For 6 crystals of space group R3m, the band gap and volume per atom were calculated with PBE+D3 using SIESTA. The values are given below.

\begin{tabular}{lrr}
\hline
crystal & band gap (eV) & volume per atom (Å³) \\
\hline
GaS & 1.6 & 22.13 \\
Al7GaP8 & 1.5 & 20.81 \\
MgZn3CdSe5 & 1.1 & 24.97 \\
InAlSb2 & 0.4 & 32.68 \\
Mg2PCl & 0.3 & 25.30 \\
Hg2TeSe & 0.0 & 32.47 \\
\hline
\end{tabular}

A larger volume per atom mostly goes together with a smaller band gap in this table. A counterexample is given by GaS and Al7GaP8. Although GaS has the larger volume per atom (22.13 Å³ against 20.81 Å³), a larger band gap is obtained for it (1.6 eV against 1.5 eV).

A pair with nearly identical volume per atom is MgZn3CdSe5 and Mg2PCl, at 24.97 Å³ and 25.30 Å³. Their values of band gap, 1.1 eV and 0.3 eV, are quite different. The largest band gap in the table is found for GaS (1.6 eV), and the smallest band gap for Hg2TeSe (0.0 eV).